The table lists 16 crystals that contain selenium with their density and mean nearest-neighbour distance. All values were calculated with PBE in VASP.

| crystal | structure | density (g/cm³) | mean nearest-neighbour distance (Å) |
|---|---|---|---|
| SeO3 | Pnma | 5.0 | 1.841 |
| MgCu3SeS3 | Pm | 4.1 | 2.298 |
| Zn5SeS4 | R3m | 4.3 | 2.367 |
| La2AlGaSe6 | R3 | 4.4 | 2.472 |
| V2Se8I | I422 | 4.8 | 2.485 |
| Zn5TeSe4 | I-4m2 | 5.2 | 2.511 |
| ZnAl2Se4 | spinel | 4.7 | 2.515 |
| MgCd2Se2S | Imm2 | 4.4 | 2.555 |
| Mg5TeSe2S2 | I-4m2 | 2.9 | 2.561 |
| AlGa2InSe6 | R3 | 5.4 | 2.572 |
| CuPb4Se4S4 | R3m | 6.2 | 2.594 |
| ZnCd3TeSe3 | R3m | 5.4 | 2.601 |
| GaInSe3 | R-3c | 5.7 | 2.604 |
| CdHg3Te2Se2 | Cmm2 | 7.0 | 2.756 |
| Ga2In3Te3Se2 | C2/m | 6.3 | 2.916 |
| Sn4SeS3 | Pm-3m | 5.2 | 2.954 |

Crystals with a larger mean nearest-neighbour distance mostly have a higher density as well. This is a tendency, and exceptions occur. Mg5TeSe2S2 and SeO3 go against this tendency. Mg5TeSe2S2 has the larger mean nearest-neighbour distance of the two (2.561 Å against 1.841 Å). Yet its density is lower (2.9 g/cm³ against 5.0 g/cm³). CdHg3Te2Se2 has the highest density, with 7.0 g/cm³. Mg5TeSe2S2 has the lowest, with 2.9 g/cm³.